The band gap and ionisation energy of 14 films that contain tantalum follow. They were calculated with VASP 6.6.1, using r2SCAN.

```
crystal          crystal structure    film  band gap (eV)  ionisation energy (eV)
MgTaNbO6(100)              P-42_1m   7.1 Å          3.191                    8.24
ScTaO4(100)                  I-4m2   7.8 Å          3.983                    7.35
LaTaSiGeO8(100)              I-4m2  10.4 Å          3.011                    7.15
LiTaO3(11-20)                  R3c  10.4 Å          4.007                    7.13
TaNbO5(010)                 P2_1/m   5.7 Å          2.732                    6.44
TaNO(001)                     C2/m   6.4 Å          2.340                    6.25
TaAgS3(110)                   Cmcm   6.5 Å          0.583                    5.61
Sr2TaGaO6(100)                I4/m   5.5 Å          3.906                    5.11
TiTaAl2C4(010)                C2/m   6.2 Å          0.201                    5.03
TaAsO(010)                  P2_1/c   5.6 Å          0.299                    4.86
Mg2TaN3(010)                  C2/m  13.9 Å          0.514                    4.64
TaSiC2(11-20)                  R3m   6.4 Å          0.316                    4.34
TaNbAsP(010)                    Pc   9.6 Å          0.000                    4.20
LiTaO2(11-20)             P6_3/mmc   7.2 Å          0.262                    3.11
```

The ionisation energy and the band gap tend to rise together. A higher ionisation energy usually comes with a larger band gap. Not every pair fits. For MgTaNbO6(100) the ionisation energy is 8.24 eV and the band gap is 3.191 eV. For LiTaO3(11-20) they are 7.13 eV and 4.007 eV. The band gap of MgTaNbO6(100) is smaller, although its ionisation energy is higher. A close ionisation energy does not imply a close band gap. For Sr2TaGaO6(100) the values are 5.11 eV and 3.906 eV. For TiTaAl2C4(010) they are 5.03 eV and 0.201 eV. The ionisation energy ranges from 3.11 eV for LiTaO2(11-20) to 8.24 eV for MgTaNbO6(100).